### Calculated volume per atom, density, formation energy and minimum direct gap of crystals that contain hafnium

Listed below are the volume per atom, density, formation energy and minimum direct gap of 13 crystals that contain hafnium. None of the values is taken from experiment: each was calculated with r2SCAN+rVV10, with VASP 6.6.1 used for the runs.

```
crystal,structure,volume per atom (Å³),density (g/cm³),formation energy (eV/atom),minimum direct gap (eV)
HfPI,P3m1,27.39,6.799,-1.03,2.34
Hf3SeS5,P3m1,22.73,6.288,-1.83,1.71
HfTiSe2S2,Cm,22.31,5.562,-1.56,0.37
HfSeS,Pm,23.77,6.743,-1.72,0.87
HfSe2,CdI2 type,25.20,7.391,-1.56,1.78
HfGeO3,cubic perovskite,13.35,7.441,-2.38,2.14
HfSnSe3S,P3m1,24.90,6.292,-1.03,1.60
HfSe2,P6_3/mmc,25.29,7.364,-1.35,1.08
HfPtSe2S2,P3m1,22.04,7.481,-1.09,1.38
Hf2TiS6,P-31m,21.30,5.174,-1.77,1.33
Zr3HfSe8,P-4m2,23.78,6.307,-1.27,0.68
HfTiPb2O6,P4/mmm,12.95,9.445,-2.76,1.98
HfTeSe,P6_3mc,28.19,7.562,-1.09,0.88
```

A mean formation energy of −1.39 eV/atom is obtained for the 9 crystals that contain selenium, and one of −1.98 eV/atom for the rest. On the whole, a higher formation energy is accompanied by a larger volume per atom, though some exceptions occur. If HfPtSe2S2 is compared with HfSe2 (CdI2 type), the tendency is seen to be reversed. The formation energy of HfPtSe2S2 (−1.09 eV/atom) is higher than that of HfSe2 (CdI2 type) (−1.56 eV/atom), whereas its volume per atom (22.04 Å³) is smaller than that of HfSe2 (CdI2 type) (25.20 Å³).